This table collects calculated values of densities for 12 crystals of space group Pm. The calculations used PBE as implemented in CP2K. The column of mean atomic masses is taken from the formulas rather than computed.

| crystal | density (g/cm³) | mean atomic mass (u) |
|---|---|---|
| Ni3Au3Sn2 | 12.709 | 125.6 |
| ZrPt3Si3Ge | 10.560 | 104.2 |
| AlIn3Sb3As | 5.085 | 101.5 |
| NiPt3Si3Ge | 11.021 | 100.1 |
| NiPd2RuGe4 | 8.777 | 82.9 |
| ZrCo2NiGe4 | 7.574 | 69.8 |
| Ni2Pd2Si3Ge | 7.161 | 60.9 |
| Ga2In2AsN3 | 6.040 | 60.8 |
| La2Y2N3F3 | 5.254 | 55.5 |
| Al3B5As8 | 4.378 | 45.9 |
| Ti3CoSi3Ge | 5.150 | 44.9 |
| Si2GeSnO8 | 5.405 | 31.3 |

- Among these crystals, Ni3Au3Sn2 reaches the highest density. The crystal with the lowest density is Al3B5As8.
- The density broadly follows the mean atomic mass.
- Compare AlIn3Sb3As with Ni2Pd2Si3Ge. The mean atomic mass is 101.5 u for AlIn3Sb3As and 60.9 u for Ni2Pd2Si3Ge. The density, however, is 5.085 g/cm³ for AlIn3Sb3As and 7.161 g/cm³ for Ni2Pd2Si3Ge, so it is lower for AlIn3Sb3As.
- Of the two crystals, AlIn3Sb3As has the heavier atoms. It is nonetheless the less dense one. The reason is the volume per atom, which is 33.13 Å³ for AlIn3Sb3As and 14.12 Å³ for Ni2Pd2Si3Ge. The extra room more than offsets the extra mass.
- AlIn3Sb3As and NiPt3Si3Ge match closely in mean atomic mass, at 101.5 u and 100.1 u respectively. Their densities, 5.085 g/cm³ and 11.021 g/cm³, do not.
- The 5 crystals that contain nickel have a mean density of 9.448 g/cm³. The others average 5.982 g/cm³.